# Density of states near the Fermi level and volume per atom for crystals of space group P-43m

The table lists the density of states near the Fermi level and volume per atom of 12 crystals of space group P-43m, calculated with PBEsol in Quantum ESPRESSO.

| crystal | DOS within 0.2 eV of the Fermi level (states/eV per atom) | volume per atom (Å³) |
|---|---|---|
| InRuF4 | 0.980 | 19.54 |
| Tl4MoS4 | 0.591 | 26.76 |
| Ta3SiC4 | 0.542 | 12.99 |
| KVCu3S4 | 0.465 | 20.48 |
| Cu3AsSe4 | 0.397 | 20.96 |
| B3SbN4 | 0.357 | 8.34 |
| Cu3PSe4 | 0.318 | 20.09 |
| Zn4OsN4 | 0.313 | 12.52 |
| Cu3AsS4 | 0.312 | 17.85 |
| Ga3SbN4 | 0.273 | 13.07 |
| Al3SbAs4 | 0.271 | 25.07 |
| Si7C | 0.060 | 17.15 |

Sorting by volume per atom gives no clear order in the density of states near the Fermi level. Of the crystals, 3 contain nitrogen. Their mean volume per atom is 11.31 Å³, against 20.10 Å³ for the others.